For 6 sheets that contain sulfur, the table gives the ionisation energy, minimum direct gap, mean nearest-neighbour distance and electron affinity. The values come from calculations with SCAN, carried out in VASP.

```
crystal  ionisation energy (eV)  minimum direct gap (eV)  mean nearest-neighbour distance (Å)  electron affinity (eV)
Bi2S3                     6.641                     1.69                                2.781                   5.297
ZrHfS4                    6.758                     1.56                                2.538                   5.226
MoS2                      6.144                     1.80                                2.400                   4.396
CaAl2S4                   5.607                     2.33                                2.289                   3.272
MgAl2S4                   5.569                     2.87                                2.257                   3.028
BeAl2S4                   5.384                     2.49                                2.228                   3.159
```

At 2.87 eV, the minimum direct gap of MgAl2S4 is the largest in the table. At the other end stands ZrHfS4, with 1.56 eV. The electron affinity mostly falls as the minimum direct gap rises. One exception is Bi2S3. Its minimum direct gap of 1.69 eV exceeds the 1.56 eV of ZrHfS4, but its electron affinity (5.297 eV) is larger than that of ZrHfS4 (5.226 eV). The 3 crystals that contain aluminium have a mean minimum direct gap of 2.56 eV. The others average 1.68 eV.